### Calculated lattice parameter a and band gap of crystals of space group P-4m2 that contain lead

This table contains calculated lattice parameter a and band gap for 8 crystals of space group P-4m2 that contain lead. Method: r2SCAN. Code: GPAW.

```
crystal      a (Å)  band gap (eV)
SiPb3        4.587            0.0
SiPbC2       3.367            1.3
SiPb2C       4.060            0.0
GePbC2       3.454            0.6
Ca3Hf3Pb2C2  4.726            0.0
SiGe2Pb      4.158            0.0
GePb4C3      3.873            0.0
GeSnPb2      4.622            0.0
```

The table shows a broad inverse relation between lattice parameter a and band gap: a larger lattice parameter a usually accompanies a smaller band gap.